## Minimum direct gaps in crystals of space group R3m

This table gives calculated minimum direct gaps of 9 crystals of space group R3m. The calculations were done with LDA in Quantum ESPRESSO. All structures were taken from an earlier relaxation with r2SCAN. The mean atomic masses were not computed but derived from the formulas. Calculations of this kind do not show whether all of these crystals can be made. Some exist only on paper.

| crystal | mean atomic mass (u) | minimum direct gap (eV) |
|---|---|---|
| Y2CdP2Br2 | 73.14 | 0.3 |
| InSiP | 57.96 | 0.7 |
| AlGa4As2P3 | 54.86 | 1.0 |
| Al3In2AsP4 | 50.94 | 1.4 |
| Al7Sb2As2P3 | 48.23 | 0.6 |
| Al2GaInP4 | 45.30 | 1.1 |
| Sc3In2N5 | 43.45 | 1.0 |
| MgScGaO4 | 29.00 | 3.3 |
| AlBN2 | 16.45 | 3.9 |

No crystal in the table exceeds the minimum direct gap of AlBN2, 3.9 eV, and none falls below that of Y2CdP2Br2, 0.3 eV. Minimum direct gap and mean atomic mass mostly change in opposite directions, with larger minimum direct gaps going along with lower mean atomic masses.

Al3In2AsP4 and Sc3In2N5 go against this. Al3In2AsP4 has the larger minimum direct gap (1.4 eV against 1.0 eV), yet its mean atomic mass, 50.94 u, is higher than that of Sc3In2N5, 43.45 u. A mean minimum direct gap of 0.8 eV holds for the 6 crystals that contain phosphorus. The rest average 2.7 eV.